We consider 14 point defects in crystals that contain oxygen. Their maximum atomic spin moment and maximum gap near the Fermi level were calculated with SIESTA at the AM05 level and are listed below. All structures were first relaxed with PBE, and the calculations were then performed on them.

```json
[
  {"crystal": "MgZn3O4", "crystal structure": "Amm2", "defect": "Mn-doped, cell of 32 atoms", "max. spin moment of an atom (μB)": 4.5, "max. gap near the Fermi level (eV)": 0.587},
  {"crystal": "AlFe2BiO6", "crystal structure": "R3", "defect": "Li interstitial, cell of 41 atoms", "max. spin moment of an atom (μB)": 3.7, "max. gap near the Fermi level (eV)": 0.355},
  {"crystal": "SiO2", "crystal structure": "P4_12_12", "defect": "Si vacancy, cell of 23 atoms", "max. spin moment of an atom (μB)": 0.9, "max. gap near the Fermi level (eV)": 4.454},
  {"crystal": "Al2SiO5", "crystal structure": "P-1", "defect": "Si vacancy (site 2 of 2), cell of 31 atoms", "max. spin moment of an atom (μB)": 0.9, "max. gap near the Fermi level (eV)": 4.433},
  {"crystal": "Li4TiO4", "crystal structure": "Cmcm", "defect": "V-doped, cell of 36 atoms", "max. spin moment of an atom (μB)": 0.9, "max. gap near the Fermi level (eV)": 3.501},
  {"crystal": "TiO2", "crystal structure": "C2/m", "defect": "Ti vacancy (6-fold site), cell of 35 atoms", "max. spin moment of an atom (μB)": 0.8, "max. gap near the Fermi level (eV)": 2.132},
  {"crystal": "HfO2", "crystal structure": "P4_2/nmc", "defect": "Ta-doped, cell of 24 atoms", "max. spin moment of an atom (μB)": 0.7, "max. gap near the Fermi level (eV)": 3.869},
  {"crystal": "Ca3SiO5", "crystal structure": "R3m", "defect": "Na-doped, cell of 27 atoms", "max. spin moment of an atom (μB)": 0.5, "max. gap near the Fermi level (eV)": 3.307},
  {"crystal": "LaYO3", "crystal structure": "P3m1", "defect": "16.7% Ti, −1.2% biaxial strain in the (0001) plane", "max. spin moment of an atom (μB)": 0.5, "max. gap near the Fermi level (eV)": 2.977},
  {"crystal": "MgZnCdO3", "crystal structure": "P3m1", "defect": "Zn vacancy, cell of 23 atoms", "max. spin moment of an atom (μB)": 0.4, "max. gap near the Fermi level (eV)": 0.881},
  {"crystal": "HfSiO4", "crystal structure": "I-4m2", "defect": "B-doped, +1% biaxial strain in the (001) plane, cell of 24 atoms", "max. spin moment of an atom (μB)": 0.2, "max. gap near the Fermi level (eV)": 4.781},
  {"crystal": "MgSeO4", "crystal structure": "Cmcm", "defect": "V-doped, cell of 36 atoms", "max. spin moment of an atom (μB)": 0.2, "max. gap near the Fermi level (eV)": 2.869},
  {"crystal": "Na5ReO6", "crystal structure": "C2/m", "defect": "Na vacancy (site 3 of 3), cell of 35 atoms", "max. spin moment of an atom (μB)": 0.2, "max. gap near the Fermi level (eV)": 2.198},
  {"crystal": "Si2GeO6", "crystal structure": "C2", "defect": "12.5% Al", "max. spin moment of an atom (μB)": 0.2, "max. gap near the Fermi level (eV)": 4.258}
]
```

B-doped HfSiO4 shows the largest maximum gap near the Fermi level in the table (4.781 eV), while the smallest belongs to the Li interstitial in AlFe2BiO6 (0.355 eV). In this table, the maximum atomic spin moment and the maximum gap near the Fermi level show no clear relation. For the 5 crystals that contain silicon, the maximum gap near the Fermi level averages 4.247 eV, against 2.152 eV for the other crystals.